Computed density, maximum zone-centre phonon frequency without LO shift and mean nearest-neighbour distance for crystals that contain sulfur

In this section I turn to 10 crystals that contain sulfur. Their density, maximum zone-centre phonon frequency without LO shift and mean nearest-neighbour distance, as listed below, come from calculations with SevenNet-0 that I carried out in SevenNet 0.13.0.

```
crystal,structure,density (g/cm³),"max. phonon at Γ, no LO shift (cm⁻¹)",mean nearest-neighbour distance (Å)
La2TeS2,P-3m1,5.11,208,2.96
HfS,WC type,10.15,211,2.61
Zn5Cd3Se3S5,Cm,4.67,284,2.43
CeSO,half-Heusler,5.64,294,2.62
Mg3Zn2CdS6,Pm,3.11,338,2.42
Sr2ZrTiS6,P-3m1,3.46,370,2.59
Sc2CuS4,I4/mmm,3.55,461,2.32
Nb4BCS2,P-3m1,6.75,468,2.33
Li2CS3,C2/m,1.82,783,1.99
SrSO3,P2_1/m,3.82,909,1.76
```

The maximum zone-centre phonon frequency without LO shift ranges from 208 cm⁻¹ for La2TeS2 to 909 cm⁻¹ for SrSO3. Looking down the table, I see that the crystals with a larger mean nearest-neighbour distance mostly show a lower maximum zone-centre phonon frequency without LO shift. A counterexample: CeSO (mean nearest-neighbour distance 2.62 Å, maximum zone-centre phonon frequency without LO shift 294 cm⁻¹) and HfS (mean nearest-neighbour distance 2.61 Å, maximum zone-centre phonon frequency without LO shift 211 cm⁻¹). The mean nearest-neighbour distance of CeSO is larger, yet its maximum zone-centre phonon frequency without LO shift is higher.